For 18 crystals of space group P4/mmm, the refractive index at 193 nm, formation energy and bulk modulus below were calculated with PBEsol using VASP.

| crystal | refractive index at 193 nm | formation energy (eV/atom) | bulk modulus (GPa) |
|---|---|---|---|
| Ba2ZrHfO6 | 2.764 | −3.44 | 168.0 |
| Ba2ZrTiO6 | 2.199 | −3.30 | 170.8 |
| Ca2ZrTiO6 | 2.026 | −3.20 | 176.3 |
| Sr2ZrSnO6 | 2.215 | −2.85 | 161.9 |
| Sr2SiGeO6 | 2.488 | −2.63 | 199.1 |
| ZrTiPb2O6 | 2.266 | −2.45 | 178.9 |
| TaAlPb2O6 | 1.910 | −2.31 | 190.7 |
| SrCaSn2O6 | 2.432 | −2.25 | 159.2 |
| ZrSnPb2O6 | 1.996 | −2.00 | 167.5 |
| Ca6SiSnO2 | 1.161 | −1.63 | 62.5 |
| CaMg2PN | 1.404 | −0.89 | 84.8 |
| CaMg2SbN | 1.271 | −0.84 | 73.4 |
| CaMg2BiN | 1.287 | −0.76 | 69.6 |
| FeSi2 | 2.154 | −0.51 | 198.6 |
| CdHgS2 | 1.232 | −0.29 | 83.2 |
| CsZn4AsN2 | 1.385 | 0.04 | 57.8 |
| AgPt | 1.342 | 0.06 | 192.0 |
| NiAg | 1.244 | 0.28 | 159.6 |

Of these crystals, Ba2ZrHfO6 has the highest refractive index at 193 nm, at 2.764, and Ca6SiSnO2 the lowest refractive index at 193 nm, at 1.161. As a rule, the formation energy is lower where the refractive index at 193 nm is higher. The tendency fails for CsZn4AsN2 compared with Ca6SiSnO2: refractive index at 193 nm 1.385 against 1.161, yet formation energy 0.04 eV/atom against −1.63 eV/atom, so its formation energy is higher despite its higher refractive index at 193 nm. SrCaSn2O6 is also an exception: its refractive index at 193 nm is higher than that of Ca2ZrTiO6 (2.432 against 2.026), yet its formation energy, −2.25 eV/atom, is higher than the −3.20 eV/atom of Ca2ZrTiO6. Crystals that contain oxygen (10 in the table) average 2.146 in refractive index at 193 nm, the remaining ones 1.415.